## Crystals of two elements: basal-plane thermal expansion coefficient at 300 K and Young's modulus

The values of basal-plane thermal expansion coefficient at 300 K and Young's modulus shown here for 8 crystals of two elements were obtained from calculations with PET-OMAD-S, run in UPET 0.3.1.

| crystal | structure | basal-plane thermal expansion coefficient at 300 K (×10⁻⁶/K) | Young's modulus (GPa) |
|---|---|---|---|
| Si3Ge | P-3m1 | 4.37 | 120.6 |
| ReB2 | P6_3/mmc | 4.40 | 605.6 |
| CrSi2 | P6_422 | 9.01 | 344.9 |
| TaN | I4_1md | 9.41 | 480.6 |
| LuAg2 | I4/mmm | 11.79 | 92.2 |
| TiAl | I4_1/amd | 12.20 | 112.9 |
| LiMg | WC type | 23.54 | 31.0 |
| CuBr | wurtzite | 29.79 | 27.7 |

The highest Young's modulus in the table belongs to ReB2 (605.6 GPa), the lowest to CuBr (27.7 GPa). There is a general tendency for a larger basal-plane thermal expansion coefficient at 300 K to go with a lower Young's modulus. A departure from this pattern is seen for TaN and Si3Ge. Their basal-plane thermal expansion coefficients at 300 K are 9.41 ×10⁻⁶/K and 4.37 ×10⁻⁶/K, so TaN has the larger basal-plane thermal expansion coefficient at 300 K, but the Young's moduli are 480.6 GPa and 120.6 GPa, so the Young's modulus of TaN is higher. Si3Ge and ReB2 have nearly the same basal-plane thermal expansion coefficient at 300 K (4.37 ×10⁻⁶/K and 4.40 ×10⁻⁶/K), yet their Young's moduli differ clearly: 120.6 GPa and 605.6 GPa.